For 7 crystals that contain hafnium I computed the minimum direct gap and volume per atom with TPSS in VASP, and the results are collected in the table below.

```
crystal            minimum direct gap (eV)  volume per atom (Å³)
Ba2HfTiO6 (Fm-3m)                    2.445                 13.76
HfSiC2 (P6_3mc)                      1.068                 13.19
Hf2CN4 (P-3m1)                       2.763                 12.35
Hf3Si3N8 (R3)                        2.826                 11.66
HfTiO4 (I4_1md)                      2.550                 11.61
Zr3HfO8 (I-42m)                      4.256                 11.27
HfO2 (P4_2/nmc)                      4.785                 11.02
```

There is a general tendency for the volume per atom to be smaller where the minimum direct gap is larger, with some exceptions. One pair that goes against the trend is Ba2HfTiO6 and HfSiC2. The minimum direct gap is 2.445 eV for Ba2HfTiO6 and 1.068 eV for HfSiC2, while the volume per atom is 13.76 Å³ and 13.19 Å³, so the volume per atom of Ba2HfTiO6 is larger despite its larger minimum direct gap. The volume per atom spans from 11.02 Å³ for HfO2 up to 13.76 Å³ for Ba2HfTiO6.